### Table of elastic constant C11, formation energy and elastic constant C44, crystals that contain gold

Listed: elastic constant C11, formation energy and elastic constant C44 of 9 crystals that contain gold. All values were calculated with r2SCAN in VASP 6.6.1.

```
crystal	C11 (GPa)	formation energy (eV/atom)	C44 (GPa)
AlAuTe2 (I-42d)	74	-0.352	27.98
MnAu2Sn (Heusler)	95	-0.133	24.09
Au2Sn (I4/mmm)	100	-0.046	17.99
InAu2 (I4/mmm)	101	-0.179	16.61
MgAu (CsCl type)	113	-0.625	56.81
TiAu (CsCl type)	148	-0.393	74.78
VAu3 (Cu3Au type)	149	-0.005	37.58
AuSi (NiAs type)	150	0.210	8.80
AuPd2Sn (P4/mmm)	191	-0.323	45.92
```

The elastic constant C11 is of no clear help in judging the formation energy for these crystals. The elastic constant C11 of AuPd2Sn, 191 GPa, is the highest elastic constant C11 in the table. At the other end stands AlAuTe2 with 74 GPa. A clear difference in the formation energy (−0.393 eV/atom against 0.210 eV/atom) is found between TiAu and AuSi, despite almost equal elastic constants C11 (148 GPa against 150 GPa).